Lattice parameter a and effective hole mass in a set of crystals of space group Imm2 that contain arsenic

We calculated the lattice parameter a and effective hole mass of 10 crystals of space group Imm2 that contain arsenic with LDA in CP2K, and the table collects the results. Only the mean atomic mass is taken from the formula. The other values are calculated. Whether every crystal listed here can actually be made is not settled by these calculations, and some are purely hypothetical.

```
crystal      mean atomic mass (u)  a (Å)  hole mass (mₑ)
Al2GaB2As5                     52  3.686           0.236
Ga5AsP4                        55  3.853           0.198
B3Sb2As                        58  3.562           0.233
Sc2Al2GaAs5                    59  4.026           0.407
AlGa2As3                       65  3.983           0.130
Al3Sb2As                       67  4.208           0.206
Ga5SbAs2P2                     68  3.979           0.101
AlGaInAs3                      73  4.069           0.088
Al2GaIn2As5                    73  4.093           0.100
Al2GaSb2As                     74  4.206           0.135
```

A higher mean atomic mass tends to go with a smaller effective hole mass in this table. Sc2Al2GaAs5 and Ga5AsP4 go against this tendency: Sc2Al2GaAs5 has the higher mean atomic mass (59 u against 55 u), yet its effective hole mass, 0.407 mₑ, is larger than that of Ga5AsP4, 0.198 mₑ.